## Crystals that contain sulfur and their calculated minimum direct gaps

The following table gives minimum direct gaps for 17 crystals that contain sulfur. The values were obtained from LDA (VWN) calculations performed with FLEUR. The structures used here are those obtained from an earlier relaxation with r2SCAN+D3(BJ). The mean atomic mass column follows from the formulas and is not an outcome of the calculations.

\begin{tabular}{lrrr}
\hline
crystal & structure & minimum direct gap (eV) & mean atomic mass (u) \\
\hline
BeS & P-3m1 & 4.53 & 20.54 \\
ZrTiS4 & P-3m1 & 0.33 & 44.56 \\
Al4TeSeS2 & P3m1 & 1.05 & 47.33 \\
ZrS2 & R-3m & 1.38 & 51.78 \\
ZrSn2S6 & P-3m1 & 1.44 & 57.89 \\
ZnIn2S4 & P6\_3mc & 0.18 & 60.47 \\
SnS2 & P6\_3mc & 1.36 & 60.94 \\
ZrSeS & P2/m & 0.57 & 67.42 \\
ZrSeS & P3m1 & 1.13 & 67.42 \\
WMoS4 & P-6m2 & 1.49 & 68.01 \\
HfSnS4 & P3m1 & 1.63 & 70.91 \\
ZrHf2S6 & P-3m1 & 1.42 & 71.17 \\
SnSeS & P2/m & 0.86 & 76.58 \\
WS2 & P6\_3/mmc & 1.75 & 82.65 \\
As4Te4SeS & P2/m & 0.52 & 92.11 \\
BiSBr & Pnma & 1.84 & 106.98 \\
Bi2Te2S & R-3m & 0.25 & 141.04 \\
\hline
\end{tabular}

No clear relation between minimum direct gap and mean atomic mass is evident in this table. The minimum direct gap ranges from 0.18 eV for ZnIn2S4 to 4.53 eV for BeS.